# Mean nearest-neighbour distance and density of states near the Fermi level across films that contain hafnium

This table lists 14 films that contain hafnium. For each one it gives the mean nearest-neighbour distance and density of states near the Fermi level. All values were calculated with PBE in GPAW 26.7.0.

```
crystal          crystal structure                     film  mean nearest-neighbour distance (Å)  DOS within 0.2 eV of the Fermi level (states/eV per atom)
Hf2Nb(11-20)                     –  10 Å, Nb at the surface                               2.8815                                                       1.77
Hf3Sb(0001)               P6_3/mmc                    5.1 Å                               3.0028                                                       1.13
Hf3Ge2(100)                 P4/mbm                    7.2 Å                               2.7202                                                       1.11
Sc2Hf3Cd3(0001)                  –  10 Å, Cd at the surface                               3.0040                                                       0.98
YHfCoNi(010)                Pmc2_1                    5.1 Å                               2.4864                                                       0.80
HfVGe(001)                  I4/mmm                   14.4 Å                               2.6540                                                       0.67
HfTi2Si3(010)                    –  13 Å, Hf at the surface                               2.6394                                                       0.62
HfPtGe2(010)                Pmn2_1                   11.7 Å                               2.6313                                                       0.56
HfSi2(100)                    Fddd                    5.1 Å                               2.5227                                                       0.44
HfTaNbC3(110)                 I4mm                    4.5 Å                               2.1838                                                       0.39
Hf2TiN3(001)                I4/mmm                   20.2 Å                               2.1788                                                       0.36
HfSi(110)                NiAs type                    9.7 Å                               2.6784                                                       0.32
HfN(001)                 rock salt                   13.6 Å                               2.2225                                                       0.27
HfC(001)                 rock salt                    7.0 Å                               2.2787                                                       0.16
```

Now compare the density of states near the Fermi level with the mean nearest-neighbour distance. A higher density of states near the Fermi level mostly comes with a larger mean nearest-neighbour distance. But look at YHfCoNi(010) and HfSi(110). YHfCoNi(010) has the higher density of states near the Fermi level, 0.80 states/eV per atom against 0.32 states/eV per atom. Yet its mean nearest-neighbour distance is smaller: 2.4864 Å against 2.6784 Å. The density of states near the Fermi level runs from 0.16 states/eV per atom for HfC(001) up to 1.77 states/eV per atom for Hf2Nb(11-20).